The table below lists the minimum direct gaps of 10 crystals of space group P-43m, as I calculated them with LDA in ABINIT 10.8.3. All calculations start from structures that I relaxed earlier with r2SCAN. The mean atomic mass is listed for reference and follows from the formula alone.

| crystal | minimum direct gap (eV) | mean atomic mass (u) |
|---|---|---|
| Mg3ZnO4 | 2.74 | 25 |
| GaAl3N4 | 3.39 | 26 |
| Zn3BeS4 | 2.58 | 42 |
| MgZn3S4 | 2.13 | 44 |
| Al4As3P | 1.26 | 45 |
| Zn3CdS4 | 1.53 | 55 |
| Si3As4 | 0.54 | 55 |
| GaAl3As4 | 1.13 | 56 |
| Mg3ZnSe4 | 1.94 | 57 |
| Al3GaSb4 | 0.57 | 80 |

No crystal here has a minimum direct gap above that of GaAl3N4 (3.39 eV) or below that of Si3As4 (0.54 eV). In most pairs of crystals, the one with the larger minimum direct gap has the lower mean atomic mass.

I note Mg3ZnSe4 and Si3As4 as one departure from the rule. The minimum direct gap of Mg3ZnSe4 (1.94 eV) is larger than that of Si3As4 (0.54 eV), and still its mean atomic mass, 57 u, is higher than 55 u. I split the table into the 3 crystals that contain arsenic and the others. The mean minimum direct gap is 0.98 eV for the first group and 2.13 eV for the second.